The following values of volume per atom and Debye temperature were obtained by calculation for 9 crystals of space group Fm-3m. All calculations used WC as implemented in SIESTA.

| crystal | volume per atom (Å³) | elastic Debye temperature (K) |
|---|---|---|
| Cs2AgBiBr6 | 35.4 | 144.2 |
| Cs2InAgBr6 | 32.9 | 160.1 |
| Cs2AgAsBr6 | 32.0 | 169.5 |
| Ca6Sb2AsN | 26.5 | 342.4 |
| TaFe3 | 12.5 | 393.7 |
| BaSrHf2O6 | 14.1 | 509.0 |
| Ba2ZrSnO6 | 14.5 | 514.3 |
| K2TaBiO6 | 13.8 | 519.2 |
| KLaTi2O6 | 11.7 | 689.5 |

A larger volume per atom mostly goes together with a lower Debye temperature in this table. Ba2ZrSnO6 and TaFe3 do not follow the tendency. The volume per atom is 14.5 Å³ for Ba2ZrSnO6 and 12.5 Å³ for TaFe3, so larger for Ba2ZrSnO6, while the Debye temperature of Ba2ZrSnO6 (514.3 K) is higher than that of TaFe3 (393.7 K). Averaged over the 3 crystals that contain silver, the volume per atom is 33.4 Å³, against 15.5 Å³ for the remaining crystals. The volume per atom ranges from 11.7 Å³ for KLaTi2O6 to 35.4 Å³ for Cs2AgBiBr6.

It should be recorded that calculations of this type do not settle whether the crystals can be made, and some have not been made.